The table below lists the minimum direct gaps of 9 crystals of space group P3m1 that contain oxygen, as calculated with LDA in GPAW. These calculations start from structures relaxed with a different method, PBEsol. The column of mean atomic mass is given for reference and follows from the formula alone.

| crystal | minimum direct gap (eV) | mean atomic mass (u) |
|---|---|---|
| ZrSi3O8 | 4.571 | 25 |
| LaYO3 | 4.304 | 55 |
| LuScO3 | 3.871 | 54 |
| Hf3SnO8 | 3.768 | 65 |
| Si3SnO8 | 3.170 | 28 |
| ZrSiGe2O8 | 3.125 | 33 |
| SiGe2PbO8 | 1.205 | 42 |
| MgZn5O6 | 0.976 | 37 |
| Cd4SiGeO8 | 0.976 | 48 |

The mean minimum direct gap is 1.769 eV among the 3 crystals that contain germanium and 3.443 eV among those that do not. For the crystals listed here, the minimum direct gap and the mean atomic mass appear to be unrelated.